The numbers in this table are calculated, not measured: mean nearest-neighbour distance and surface energy for 7 films that contain zinc, from MACE-MPA-0 runs in MACE.

| crystal | crystal structure | film | mean nearest-neighbour distance (Å) | surface energy (J/m²) |
|---|---|---|---|---|
| ZnAu(110) | CsCl type | 6.7 Å | 2.7596 | 0.622 |
| ZnCo2Sn(110) | P4/mmm | 4.3 Å | 2.5282 | 1.019 |
| ZnAlAsSe(11-20) | R3m | 8.0 Å | 2.4298 | 0.487 |
| ZnCd2SeS2(100) | Imm2 | 4.1 Å | 2.3828 | 0.249 |
| LaZnPO(100) | P4/nmm | 12.0 Å | 2.3643 | 0.874 |
| Mg3ZnO4(110) | P4/mmm | 8.5 Å | 2.1225 | 0.701 |
| Mg2ZnO3(010) | Immm | 8.6 Å | 2.1210 | 0.729 |

ZnAu(110) comes out with the largest mean nearest-neighbour distance, 2.7596 Å. The smallest mean nearest-neighbour distance belongs to Mg2ZnO3(010), at 2.1210 Å. There is no obvious pattern linking surface energy to mean nearest-neighbour distance among these crystals.